Table of maximum atomic spin moments for crystals that contain iron

This table gives the maximum atomic spin moments of 16 crystals that contain iron as calculated with MS2 in VASP 6.6.1. Structural relaxation was not part of these runs. It had been done before, with PBEsol. Mean atomic masses were worked out from the formulas and do not depend on the method of calculation.

```
crystal      structure  mean atomic mass (u)  max. spin moment of an atom (μB)
LuFe2Pb2        I4/mmm                   140                              2.42
FeNiB2           I-4m2                    34                              1.15
Ba2TaFeO6       P4/mmm                    61                              2.08
TiFe2Co2Ni7      P-4m2                    57                              3.05
Fe2Co3Ni3        P-4m2                    58                              2.88
LuFe2B2C        I4/mmm                    53                              1.68
MnFe2CoB2           Cm                    41                              1.94
MnFe4B2P        I4/mcm                    41                              2.41
La2AlFeO6         I4/m                    46                              0.84
MnFePd6         P4/mmm                    94                              4.03
Sr4Fe3WO12      P4/mmm                    45                              1.23
LiFeS2           P-3m1                    32                              0.90
MnFe2Co2Ni7      P-4m2                    58                              3.26
Fe5Co3Pt2       P4/mmm                    85                              3.11
Fe9NiPdPt           Pm                    72                              2.91
MnFeNiPd          Pmmm                    69                              3.58
```

In the maximum atomic spin moment column, the top value is found for MnFePd6 and the bottom value for La2AlFeO6, 4.03 μB and 0.84 μB respectively. The mean atomic mass and the maximum atomic spin moment move mostly in the same direction: a higher mean atomic mass usually goes with a larger maximum atomic spin moment. LuFe2Pb2 and MnFe2Co2Ni7 go against this tendency: LuFe2Pb2 has the higher mean atomic mass (140 u against 58 u), yet its maximum atomic spin moment is smaller, 2.42 μB against 3.26 μB. If only the 3 crystals that contain palladium are taken, the mean maximum atomic spin moment is 3.51 μB. For the crystals that remain it is 2.07 μB.